# Table of band gap, volume per atom and density for crystals of space group C2/m that contain oxygen

For 8 crystals of space group C2/m that contain oxygen the band gap, volume per atom and density were computed with rev-vdW-DF2, using VASP, and the results are listed below.

<table>
<tr><th>crystal</th><th>band gap (eV)</th><th>volume per atom (Å³)</th><th>density (g/cm³)</th></tr>
<tr><td>Cu2OF2</td><td>0.0</td><td>11.73</td><td>5.1</td></tr>
<tr><td>FeH2O2</td><td>0.2</td><td>8.17</td><td>3.7</td></tr>
<tr><td>MgGeO2</td><td>2.2</td><td>12.20</td><td>4.4</td></tr>
<tr><td>Sn2OF2</td><td>2.4</td><td>18.67</td><td>5.2</td></tr>
<tr><td>PbHClO</td><td>2.8</td><td>17.56</td><td>6.1</td></tr>
<tr><td>Pb2OF2</td><td>2.9</td><td>20.40</td><td>7.6</td></tr>
<tr><td>Ge2OF2</td><td>3.3</td><td>16.23</td><td>4.1</td></tr>
<tr><td>Si6GeSnO16</td><td>3.3</td><td>8.67</td><td>4.9</td></tr>
</table>

On the whole, the volume per atom rises along with the density: where the density is higher, the volume per atom is usually larger too. Cu2OF2 and Ge2OF2 are a case where the trend breaks. Although Cu2OF2 has the higher density, at 5.1 g/cm³ versus 4.1 g/cm³, its volume per atom is smaller, at 11.73 Å³ versus 16.23 Å³. Keep in mind that density is just the mean atomic mass divided by the volume per atom. If the mass is in u and the volume in Å³, a factor of 1.6605 gives g/cm³.